**Calculated lattice parameter a, Poisson's ratio and Debye temperature of crystals of space group Pm-3**

Consider the 12 crystals of space group Pm-3 in the table below, whose lattice parameter a, Poisson's ratio and Debye temperature have been obtained from PET-OMat-S calculations run in UPET.

```
crystal  a (Å)  Poisson's ratio  elastic Debye temperature (K)
Mn6FeNi  4.427             0.20                         491.82
Cr6InSi  4.670             0.29                         495.43
V6CoRh   4.716             0.30                         502.52
V6PtSi   4.753             0.30                         466.08
CoRhMo6  4.926             0.34                         395.91
Mo6SiGe  4.929             0.29                         475.80
AlPtMo6  4.990             0.32                         385.75
Ti6AlNi  5.025             0.32                         403.74
Nb6SnPb  5.356             0.44                         164.14
Nb6BiSb  5.357             0.37                         267.14
Hf6AlSn  5.538             0.31                         237.13
Zr6AlSn  5.588             0.31                         294.53
```

The lattice parameter a is largest for Zr6AlSn, at 5.588 Å, and smallest for Mn6FeNi, at 4.427 Å. As a rule, though not without exceptions, a larger lattice parameter a goes together with a lower Debye temperature in this table. Zr6AlSn and Nb6SnPb go against this tendency. Zr6AlSn has the larger lattice parameter a (5.588 Å against 5.356 Å), yet its Debye temperature is higher: 294.53 K against 164.14 K. Averaging the lattice parameter a over the 3 crystals that contain tin gives 5.494 Å, compared with 4.866 Å for the rest.